Band gap and cohesive energy of crystals that contain oxygen

In this example, 7 crystals that contain oxygen are compared. Their band gap and cohesive energy were calculated with LDA, using the unnamed code. Unlike the other values, the mean atomic mass is not a calculated result. It is taken from the formula.

| crystal | structure | band gap (eV) | mean atomic mass (u) | cohesive energy (eV/atom) |
|---|---|---|---|---|
| InGaZnO4 | R3m | 1.3 | 44.85 | 5.32 |
| Ba2TiO4 | P4/mmm | 2.0 | 55.22 | 6.97 |
| ScAlMgO4 | R3m | 4.5 | 22.89 | 7.15 |
| TiO2 | P2_1/c | 2.2 | 26.62 | 8.10 |
| Ta2O5 | C2/m | 3.1 | 63.13 | 8.42 |
| Ta2O5 | Cmmm | 2.1 | 63.13 | 8.60 |
| Ta2O5 | Pbam | 2.1 | 63.13 | 8.60 |

When the crystals are compared in pairs, the one with the higher mean atomic mass usually also has the higher cohesive energy. Not all crystals follow the trend, as InGaZnO4 and ScAlMgO4 show. The mean atomic mass is higher for InGaZnO4 (44.85 u versus 22.89 u), but the cohesive energy of InGaZnO4, 5.32 eV/atom, is lower than that of ScAlMgO4, 7.15 eV/atom.